## The minimum optical phonon frequency, maximum zone-centre phonon frequency without LO shift, formation energy and mean nearest-neighbour distance of crystals that contain boron

The table below lists the minimum optical phonon frequency, maximum zone-centre phonon frequency without LO shift, formation energy and mean nearest-neighbour distance of 12 crystals that contain boron, all calculated with SevenNet-l3i5 in SevenNet.

```json
[
  {"crystal": "Sr2MgB2O6", "structure": "C2/m", "min. optical phonon at Γ (cm⁻¹)": 91.30, "max. phonon at Γ, no LO shift (cm⁻¹)": 1217.96, "formation energy (eV/atom)": -2.8116, "mean nearest-neighbour distance (Å)": 1.6735},
  {"crystal": "MnFeW4B4", "structure": "P4/m", "min. optical phonon at Γ (cm⁻¹)": 99.52, "max. phonon at Γ, no LO shift (cm⁻¹)": 552.32, "formation energy (eV/atom)": -0.4135, "mean nearest-neighbour distance (Å)": 2.1446},
  {"crystal": "RuWMoB2", "structure": "Cmmm", "min. optical phonon at Γ (cm⁻¹)": 84.46, "max. phonon at Γ, no LO shift (cm⁻¹)": 657.14, "formation energy (eV/atom)": -0.3130, "mean nearest-neighbour distance (Å)": 2.1589},
  {"crystal": "Fe2CoNi3B6", "structure": "Amm2", "min. optical phonon at Γ (cm⁻¹)": 113.15, "max. phonon at Γ, no LO shift (cm⁻¹)": 672.77, "formation energy (eV/atom)": -0.2950, "mean nearest-neighbour distance (Å)": 1.9479},
  {"crystal": "CoNiB", "structure": "Fmmm", "min. optical phonon at Γ (cm⁻¹)": 89.21, "max. phonon at Γ, no LO shift (cm⁻¹)": 539.42, "formation energy (eV/atom)": -0.2568, "mean nearest-neighbour distance (Å)": 2.1264},
  {"crystal": "MnFeB8", "structure": "P2/m", "min. optical phonon at Γ (cm⁻¹)": 61.14, "max. phonon at Γ, no LO shift (cm⁻¹)": 924.09, "formation energy (eV/atom)": -0.2555, "mean nearest-neighbour distance (Å)": 1.7711},
  {"crystal": "LaZn2B", "structure": "P6_222", "min. optical phonon at Γ (cm⁻¹)": -30.34, "max. phonon at Γ, no LO shift (cm⁻¹)": 549.56, "formation energy (eV/atom)": -0.1372, "mean nearest-neighbour distance (Å)": 2.3646},
  {"crystal": "Zn3BN3", "structure": "P4/mmm", "min. optical phonon at Γ (cm⁻¹)": -41.32, "max. phonon at Γ, no LO shift (cm⁻¹)": 1611.60, "formation energy (eV/atom)": -0.0404, "mean nearest-neighbour distance (Å)": 1.7630},
  {"crystal": "AlB2SbP2", "structure": "P3m1", "min. optical phonon at Γ (cm⁻¹)": 105.61, "max. phonon at Γ, no LO shift (cm⁻¹)": 652.78, "formation energy (eV/atom)": -0.0395, "mean nearest-neighbour distance (Å)": 2.1156},
  {"crystal": "Ru2BSb", "structure": "P2_1", "min. optical phonon at Γ (cm⁻¹)": 76.25, "max. phonon at Γ, no LO shift (cm⁻¹)": 556.67, "formation energy (eV/atom)": 0.0229, "mean nearest-neighbour distance (Å)": 2.2809},
  {"crystal": "GaBSbAs", "structure": "P3m1", "min. optical phonon at Γ (cm⁻¹)": 57.15, "max. phonon at Γ, no LO shift (cm⁻¹)": 661.20, "formation energy (eV/atom)": 0.1427, "mean nearest-neighbour distance (Å)": 2.2826},
  {"crystal": "KSiB12", "structure": "P4/mmm", "min. optical phonon at Γ (cm⁻¹)": -274.36, "max. phonon at Γ, no LO shift (cm⁻¹)": 1290.19, "formation energy (eV/atom)": 0.1797, "mean nearest-neighbour distance (Å)": 1.8680}
]
```

Broadly, where the maximum zone-centre phonon frequency without LO shift is higher, the mean nearest-neighbour distance is smaller. Compare GaBSbAs and CoNiB. GaBSbAs has the higher maximum zone-centre phonon frequency without LO shift, 661.20 cm⁻¹ against 539.42 cm⁻¹, yet the mean nearest-neighbour distance of GaBSbAs, at 2.2826 Å, is larger than the 2.1264 Å of CoNiB. Negative entries in the phonon table denote imaginary frequencies, which indicate that the structure is not stable in this form.